For 8 vanadium-doped crystals we ran r2SCAN+SOC calculations in the unnamed plane-wave code. The table shows the resulting substitution energy and density of states near the Fermi level.

| crystal | crystal structure | defect | substitution energy (eV) | DOS within 0.4 eV of the Fermi level (states/eV per atom) |
|---|---|---|---|---|
| ZrB2 | P6/mmm | V-doped, cell of 24 atoms | 1.78 | 0.17 |
| WSi4C5 | R3m | V-doped, cell of 40 atoms | -1.22 | 0.20 |
| NbB2 | P6/mmm | V-doped, cell of 54 atoms | 0.23 | 0.34 |
| GaMo2C | P6_3/mmc | V-doped, cell of 32 atoms | -0.99 | 0.56 |
| TiCr2 | cubic Laves | V-doped, cell of 24 atoms | 0.31 | 0.57 |
| TiS | NiAs type | V-doped, cell of 36 atoms | 1.19 | 0.62 |
| Ta15W | Pm-3m | V-doped, cell of 32 atoms | 0.31 | 1.25 |
| Pd | fcc | V-doped, cell of 27 atoms | -1.77 | 1.45 |

In this table there is no clear relation between density of states near the Fermi level and substitution energy. The substitution energy ranges from -1.77 eV for V-doped Pd up to 1.78 eV for V-doped ZrB2.